Computed density of states near the Fermi level and lattice parameter c for crystals of space group Pmmm that contain boron

The table below lists 10 crystals of space group Pmmm that contain boron with their density of states near the Fermi level and lattice parameter c, all calculated with r2SCAN in VASP.

```
crystal,DOS within 0.2 eV of the Fermi level (states/eV per atom),c (Å)
ZnGeB4,0.2,5.29
CdSiB4,0.2,5.35
ZnSnB4,0.2,5.37
GaCdB4,0.2,5.41
CdGeB4,0.2,5.41
ZnInB4,0.1,5.41
ZnPbB4,0.2,5.42
CdSnB4,0.3,5.47
Cr3GaB4,0.5,8.04
Cr3AlB4,0.4,8.05
```

There is a tendency for the density of states near the Fermi level to be higher where the lattice parameter c is larger. ZnInB4 has a larger lattice parameter c than ZnGeB4 (5.41 Å vs. 5.29 Å), yet the density of states near the Fermi level of ZnInB4 is lower: 0.1 states/eV per atom vs. 0.2 states/eV per atom. ZnInB4 and CdSnB4 have nearly the same lattice parameter c (5.41 Å and 5.47 Å), but clearly different densities of states near the Fermi level: 0.1 states/eV per atom and 0.3 states/eV per atom.